### The mean nearest-neighbour distance and density of crystals that contain niobium from calculation

For each of 10 crystals that contain niobium, we calculated the mean nearest-neighbour distance and density with PET-OMat-S, using UPET, and the results are collected in the table below.

| crystal | structure | mean nearest-neighbour distance (Å) | density (g/cm³) |
|---|---|---|---|
| Na2TaNbO6 | P4/mmm | 2.159 | 5.422 |
| TiNb3Co8 | P3m1 | 2.486 | 8.796 |
| TaNbO5 | I4mm | 1.925 | 4.307 |
| Hf2TiNbO8 | P-4m2 | 2.024 | 7.946 |
| Ta3NbSi4C8 | I-4m2 | 1.966 | 7.052 |
| TaNbSe5 | I4mm | 2.458 | 3.910 |
| HfNbV2O8 | P2 | 1.970 | 5.390 |
| TaNb3O8 | Pmmm | 2.037 | 6.652 |
| NbVO4 | C2/c | 1.983 | 5.374 |
| Nb2S5 | C2 | 2.300 | 3.072 |

The mean nearest-neighbour distance is largest for TiNb3Co8 (2.486 Å) and smallest for TaNbO5 (1.925 Å). If you compare the mean nearest-neighbour distance with the density crystal by crystal, no clear trend appears.